Computed work function and density of states near the Fermi level of selected sheets that contain sulfur

Below are the work function and density of states near the Fermi level of 6 sheets that contain sulfur. The values are results of PBE+rVV10L calculations carried out with VASP. Before the calculations, the structures were relaxed using PBE+D3(BJ).

```
crystal                    form  work function (eV)  DOS within 0.2 eV of the Fermi level (states/eV per atom)
TaS2     turned 180°, S over Ta                5.96                                                       0.74
VWS4                   4 layers                5.92                                                       0.49
NbWS4              single layer                5.90                                                       0.46
NbSeS                  2 layers                5.85                                                       0.78
TaWS4              single layer                5.83                                                       0.43
Nb2CS2                 3 layers                5.54                                                       0.28
```

There is a tendency for the work function to be larger in crystals whose density of states near the Fermi level is higher. This does not hold for NbSeS and VWS4: NbSeS has the higher density of states near the Fermi level of the two, 0.78 states/eV per atom compared with 0.49 states/eV per atom, while its work function of 5.85 eV is smaller than the 5.92 eV of VWS4. Separating the 3 crystals that contain niobium from the others gives mean work functions of 5.76 eV and 5.90 eV, respectively. The work function is largest for TaS2 (5.96 eV) and smallest for Nb2CS2 (5.54 eV).